### Ionisation energy and mean nearest-neighbour distance of single layers that contain sulfur

For each of 9 single layers that contain sulfur, ionisation energy and mean nearest-neighbour distance are given. These were obtained with PBEsol, run in VASP 6.6.1.

```
crystal      ionisation energy (eV)  mean nearest-neighbour distance (Å)
BiSbTe2S                        5.2                               2.9494
Zr3Se4S2                        5.7                               2.6021
Zr2Sn2SeS7                      6.5                               2.5494
Bi5SbS9                         6.1                               2.7236
Zr2Hf4Se11S                     5.5                               2.6253
GaBiS3                          6.0                               2.4439
W2MoSe2S4                       5.6                               2.4216
TiPtSe2S2                       5.3                               2.4375
Hf3SnS8                         6.4                               2.5370
```

The mean nearest-neighbour distance ranges from 2.4216 Å for W2MoSe2S4 to 2.9494 Å for BiSbTe2S. The ionisation energy and the mean nearest-neighbour distance appear unrelated here.